## A table of maximum zone-centre phonon frequency without LO shift, density, minimum optical phonon frequency and elastic constant C13 for crystals of space group R3m

The table lists the maximum zone-centre phonon frequency without LO shift, density, minimum optical phonon frequency and elastic constant C13 of 16 crystals of space group R3m, which I calculated with PET-MAD-S 1.6 in UPET 0.3.1.

```
crystal,"max. phonon at Γ, no LO shift (cm⁻¹)",density (g/cm³),min. optical phonon at Γ (cm⁻¹),C13 (GPa)
HfSi4GeN8,934.33,6.006,128.4,106.41
Si7SnC8,921.53,3.862,77.9,57.91
NbSi3C4,853.76,4.152,115.4,92.65
Al2PN,675.74,2.759,168.0,70.66
TiNbC,650.84,6.188,217.7,100.93
NbMoCN,635.84,8.238,165.6,206.63
Ga4InAs4N,576.26,5.536,41.0,35.19
Si6SnC,571.32,3.318,120.2,50.94
HfWMoC2,570.86,12.848,90.2,171.23
ZrTaNb2N4,567.32,9.559,92.6,190.71
Hg2NF,440.00,9.335,20.2,36.56
Al3In2SbAs4,379.41,4.619,34.3,32.53
Mg2AsBr,368.87,2.941,49.3,11.09
Zn4CdTe2S3,327.98,4.980,31.3,35.32
ZnPbSeS,298.11,5.627,32.0,25.62
Cd5Te2Se2S,270.21,5.481,23.9,30.24
```

The elastic constant C13 ranges from 11.09 GPa for Mg2AsBr to 206.63 GPa for NbMoCN. Most crystals with a higher minimum optical phonon frequency also have a higher elastic constant C13.

One exception is Mg2AsBr: its minimum optical phonon frequency is higher than that of Hg2NF (49.3 cm⁻¹ against 20.2 cm⁻¹), yet its elastic constant C13 is lower (11.09 GPa against 36.56 GPa). Split by whether they contain niobium, the crystals give mean elastic constants C13 of 147.73 GPa (the 4 that do) and 55.31 GPa (the rest).